Calculated surface energy and work function of films that contain barium

For 13 films that contain barium, the surface energy and work function were calculated with PBEsol, using Quantum ESPRESSO. The results are given in the following table.

```
crystal	crystal structure	film	surface energy (J/m²)	work function (eV)
Ba4Sr(100)	I4/m	16.2 Å	0.395	2.385
Ba3Ge2(100)	P4_32_12	6.2 Å	0.460	2.342
BaZrPI(11-20)	R3m	6.1 Å	0.589	2.468
BaGe2(110)	I4_1/amd	10.0 Å	0.598	3.237
Ba2Mn2Se2OF2(100)	I4/mmm	8.5 Å	0.649	2.964
BaNiAgP2(100)	I-4m2	8.2 Å	0.669	3.887
Ba2LiOsO6(110)	Fm-3m	11.4 Å	0.676	4.194
BaNiS2(100)	P4/nmm	4.3 Å	0.678	4.016
BaAu2(11-20)	P6/mmm	12.0 Å	0.739	3.345
BaPtAs(001)	P2_13	13.4 Å	0.784	3.307
BaCo2As2(101)	I4/mmm	7.4 Å	1.034	3.864
BaPtSi(001)	P2_13	9.9 Å	1.119	3.073
BaRu2As2(101)	I4/mmm	7.8 Å	1.430	4.224
```

On the whole, the work function increased with the surface energy, so that crystals with a higher surface energy mostly had a larger work function. A comparison of BaPtSi(001) and BaNiAgP2(100) gave a contrary result: BaPtSi(001) had a higher surface energy (1.119 J/m², against 0.669 J/m² for BaNiAgP2(100)), but its work function was smaller (3.073 eV, against 3.887 eV). Averaged over the 3 crystals that contain arsenic, the work function was 3.798 eV, compared with 3.191 eV for the remaining crystals.